## Calculated density and lattice parameter a, crystals with the fluorite structure

We calculate density and lattice parameter a for 11 crystals with the fluorite structure with PBE+D3(BJ), running VASP, and list the results below.

```
crystal  density (g/cm³)  a (Å)
MgH2                1.71  4.674
BaF2                4.79  6.243
NiSi2               4.91  5.381
CoSi2               5.13  5.303
CdF2                6.16  5.453
ZrO2                6.21  5.088
NbH2                6.90  4.502
TcN2                7.37  4.830
SnO2                7.47  5.116
HgF2                8.95  5.615
HfO2               10.89  5.046
```

Among these crystals, BaF2 shows the largest lattice parameter a (6.243 Å), while NbH2 shows the smallest (4.502 Å). In this table the density and the lattice parameter a show no clear relation. For the 3 entries that contain fluorine, the mean lattice parameter a comes to 5.770 Å. The other entries give 4.992 Å.